**Basal-plane Drude plasma energy, volume per atom, product of resistivity and mean free path and density of crystals that contain tungsten**

For each of 14 crystals that contain tungsten, the table shows the basal-plane Drude plasma energy, volume per atom, product of resistivity and mean free path and density. These figures were computed with PBEsol, using the unnamed plane-wave code.

```json
[
  {"crystal": "Ta3W2", "structure": "I4/mmm", "basal-plane Drude plasma energy (eV)": 7.78, "volume per atom (Å³)": 16.733, "resistivity × mean free path (×10⁻¹⁶ Ω m²)": 6.2, "density (g/cm³)": 18.071},
  {"crystal": "TiWSi", "structure": "P3m1", "basal-plane Drude plasma energy (eV)": 2.14, "volume per atom (Å³)": 15.612, "resistivity × mean free path (×10⁻¹⁶ Ω m²)": 29.2, "density (g/cm³)": 9.211},
  {"crystal": "AlWN2", "structure": "P3m1", "basal-plane Drude plasma energy (eV)": 3.22, "volume per atom (Å³)": 11.011, "resistivity × mean free path (×10⁻¹⁶ Ω m²)": 11.8, "density (g/cm³)": 9.005},
  {"crystal": "TiW4", "structure": "R-3m", "basal-plane Drude plasma energy (eV)": 5.94, "volume per atom (Å³)": 15.556, "resistivity × mean free path (×10⁻¹⁶ Ω m²)": 11.3, "density (g/cm³)": 16.722},
  {"crystal": "TiW2", "structure": "I4/mmm", "basal-plane Drude plasma energy (eV)": 7.15, "volume per atom (Å³)": 15.602, "resistivity × mean free path (×10⁻¹⁶ Ω m²)": 6.6, "density (g/cm³)": 14.742},
  {"crystal": "TaWC", "structure": "P3m1", "basal-plane Drude plasma energy (eV)": 5.53, "volume per atom (Å³)": 12.921, "resistivity × mean free path (×10⁻¹⁶ Ω m²)": 11.0, "density (g/cm³)": 16.142},
  {"crystal": "RuWN", "structure": "P4/nmm", "basal-plane Drude plasma energy (eV)": 6.80, "volume per atom (Å³)": 11.348, "resistivity × mean free path (×10⁻¹⁶ Ω m²)": 7.3, "density (g/cm³)": 14.580},
  {"crystal": "AgW2", "structure": "CdI2 type", "basal-plane Drude plasma energy (eV)": 5.46, "volume per atom (Å³)": 15.906, "resistivity × mean free path (×10⁻¹⁶ Ω m²)": 9.1, "density (g/cm³)": 16.549},
  {"crystal": "HfNbWC3", "structure": "P3m1", "basal-plane Drude plasma energy (eV)": 4.65, "volume per atom (Å³)": 11.073, "resistivity × mean free path (×10⁻¹⁶ Ω m²)": 13.0, "density (g/cm³)": 12.279},
  {"crystal": "TaWSi4", "structure": "P4/mmm", "basal-plane Drude plasma energy (eV)": 4.45, "volume per atom (Å³)": 13.848, "resistivity × mean free path (×10⁻¹⁶ Ω m²)": 22.5, "density (g/cm³)": 9.536},
  {"crystal": "TaWMoAs3", "structure": "P3m1", "basal-plane Drude plasma energy (eV)": 3.94, "volume per atom (Å³)": 16.232, "resistivity × mean free path (×10⁻¹⁶ Ω m²)": 13.2, "density (g/cm³)": 11.688},
  {"crystal": "TiWMoC2", "structure": "R3m", "basal-plane Drude plasma energy (eV)": 3.78, "volume per atom (Å³)": 11.433, "resistivity × mean free path (×10⁻¹⁶ Ω m²)": 9.7, "density (g/cm³)": 10.216},
  {"crystal": "W2Si3", "structure": "I4/mmm", "basal-plane Drude plasma energy (eV)": 5.54, "volume per atom (Å³)": 13.614, "resistivity × mean free path (×10⁻¹⁶ Ω m²)": 9.3, "density (g/cm³)": 11.024},
  {"crystal": "HfWSi", "structure": "I4mm", "basal-plane Drude plasma energy (eV)": 3.72, "volume per atom (Å³)": 16.405, "resistivity × mean free path (×10⁻¹⁶ Ω m²)": 17.8, "density (g/cm³)": 13.172}
]
```

TiWSi has the largest product of resistivity and mean free path in the table, 29.2 ×10⁻¹⁶ Ω m². The smallest product of resistivity and mean free path belongs to Ta3W2, at 6.2 ×10⁻¹⁶ Ω m². As a rule here, the basal-plane Drude plasma energy is lower in crystals whose product of resistivity and mean free path is larger. Compare TaWSi4 with AlWN2. With 22.5 ×10⁻¹⁶ Ω m² against 11.8 ×10⁻¹⁶ Ω m², TaWSi4 has the larger product of resistivity and mean free path. Its basal-plane Drude plasma energy, however, is higher, at 4.45 eV against 3.22 eV. Of the crystals listed, 4 contain silicon. Their mean product of resistivity and mean free path is 19.7 ×10⁻¹⁶ Ω m², while the remaining crystals average 9.9 ×10⁻¹⁶ Ω m².